**Computed density of states near the Fermi level and outward shift of the neighbours for a set of cadmium vacancies**

This table lists 6 cadmium vacancies together with their density of states near the Fermi level and outward shift of the neighbours, each computed with PBE as implemented in Quantum ESPRESSO.

```
crystal	crystal structure	defect	DOS within 0.4 eV of the Fermi level (states/eV per atom)	mean outward shift of neighbours (Å)
Ti2Cd	I4/mmm	Cd vacancy, cell of 26 atoms	0.8	-0.04
BaAlCdSi2	P3m1	Cd vacancy, cell of 29 atoms	0.4	-1.07
Li4In2CdPd	R3m	Cd vacancy, cell of 31 atoms	0.3	-0.03
NaCd3	Fm-3m	Cd vacancy (next to 8 Cd), cell of 31 atoms	0.3	-0.16
Zn5Cd	P-6m2	Cd vacancy, cell of 23 atoms	0.3	-0.07
BaCd2Sb2	P-3m1	Cd vacancy, cell of 29 atoms	0.3	-0.04
```

Of the crystals considered, the Cd vacancy in Li4In2CdPd has the largest outward shift of the neighbours, at -0.03 Å, whereas the Cd vacancy in BaAlCdSi2 has the smallest, at -1.07 Å. Within this set, the density of states near the Fermi level shows no evident dependence on the outward shift of the neighbours.